The density and elastic constant C44 of crystals that contain manganese, calculated

Listed below are 12 crystals that contain manganese with their density and elastic constant C44. All values were calculated with PBE, using the unnamed code. Densities calculated with PBE are usually slightly too low, because the volumes are slightly too large.

```
crystal                    density (g/cm³)  C44 (GPa)
Mn6PtIr (P-6m2)                     12.596      159.5
MnHgO3 (cubic perovskite)            9.171       71.9
MnFeNi6 (Fm-3m)                      8.540      134.4
MnCo (CsCl type)                     8.142      131.9
Mn2Pd (P-3m1)                        8.116       45.1
TiMn2Mo (Heusler)                    8.001       82.3
MnHgS2 (P-4m2)                       5.474       22.6
MnSe2 (Fd-3m)                        5.451       17.8
Sr2ZrMnO6 (P4/mmm)                   5.411       89.1
Mn4P (Pm-3m)                         5.198       16.2
MnPtF6 (R-3)                         5.191       34.2
MnCdTe2 (R3m)                        5.155       10.9
```

Mn6PtIr has the highest density in the table, at 12.596 g/cm³, and MnCdTe2 the lowest, at 5.155 g/cm³. On the whole, the density is higher where the elastic constant C44 is higher. Sr2ZrMnO6 goes against this. Its elastic constant C44 is higher than that of Mn2Pd (89.1 GPa against 45.1 GPa), yet its density is lower (5.411 g/cm³ against 8.116 g/cm³).